# Computed band gap and mean nearest-neighbour distance of selected crystals of three elements

This table holds calculated band gap and mean nearest-neighbour distance for 12 crystals of three elements. The calculations used PBEsol+D3(BJ)-ATM as implemented in the unnamed code. The column of mean atomic mass comes from the chemical formula alone.

| crystal | structure | band gap (eV) | mean nearest-neighbour distance (Å) | mean atomic mass (u) |
|---|---|---|---|---|
| TiReS4 | P-6m2 | 0.000 | 2.3834 | 60.4 |
| LiHO | P4/nmm | 4.275 | 1.2912 | 8.0 |
| InAgSe2 | I-42d | 0.000 | 2.5806 | 95.2 |
| Al2AsP | P3m1 | 1.478 | 2.3799 | 40.0 |
| LiAlO2 | P4_12_12 | 4.745 | 1.7954 | 16.5 |
| ReMo3S8 | P-6m2 | 0.000 | 2.3818 | 60.9 |
| LiAlO2 | R-3m | 6.594 | 1.9490 | 16.5 |
| NbMo3S8 | P-6m2 | 0.000 | 2.3985 | 53.1 |
| Hf4Se3S5 | Cm | 0.246 | 2.5423 | 92.6 |
| TaMo3S8 | P-6m2 | 0.000 | 2.3983 | 60.4 |
| LaCuO2 | R-3m | 2.374 | 1.9390 | 58.6 |
| Hf3SnO8 | P2 | 3.864 | 2.0251 | 65.2 |

The mean band gap is 5.205 eV among the 3 crystals that contain lithium and 0.885 eV among the others. Where the band gap is larger, the mean nearest-neighbour distance is usually smaller. Compare Hf4Se3S5 and TiReS4: band gap 0.246 eV against 0.000 eV, mean nearest-neighbour distance 2.5423 Å against 2.3834 Å. Despite the larger band gap, Hf4Se3S5 has the larger mean nearest-neighbour distance.